The following table contains the calculated substitution energy, distance to the site's neighbours, gap between filled and empty levels and change in volume per atom for 8 titanium-doped crystals. All values were obtained with PBEsol in the unnamed plane-wave code.

```
crystal	crystal structure	defect	substitution energy (eV)	mean distance to neighbours (Å)	gap between filled and empty levels (eV)	change in volume (%)
GaP	wurtzite	Ti-doped, cell of 36 atoms	0.6	2.39	0.0	0.69
ZrVF6	Fm-3m	Ti-doped, cell of 32 atoms	-0.9	2.02	0.0	0.55
Zr3HfO8	I-42m	Ti-doped, cell of 24 atoms	1.4	1.88	3.4	-0.66
CaF2	fluorite	Ti-doped, cell of 48 atoms	4.0	2.26	1.2	-1.08
Hf3N4	I-43d	Ti-doped, cell of 28 atoms	0.9	2.26	0.8	-1.17
Al4Bi2O9	Pbam	Ti-doped, cell of 30 atoms	-2.4	1.97	0.2	-1.22
Sc3AlN4	R-3m	Ti-doped, cell of 32 atoms	0.1	2.13	0.0	-1.38
InAg2BSe4	I-4	Ti-doped, cell of 32 atoms	-0.7	2.45	0.0	-1.44
```

The gap between filled and empty levels tended to be larger where the substitution energy was higher, with some exceptions. An exception was Ti-doped GaP, whose substitution energy of 0.6 eV exceeded the -2.4 eV of Ti-doped Al4Bi2O9, while its gap between filled and empty levels of 0.0 eV was smaller than the 0.2 eV of Ti-doped Al4Bi2O9.

Only neutral defects were considered, with energies referenced to exchange of atoms with the pure elements.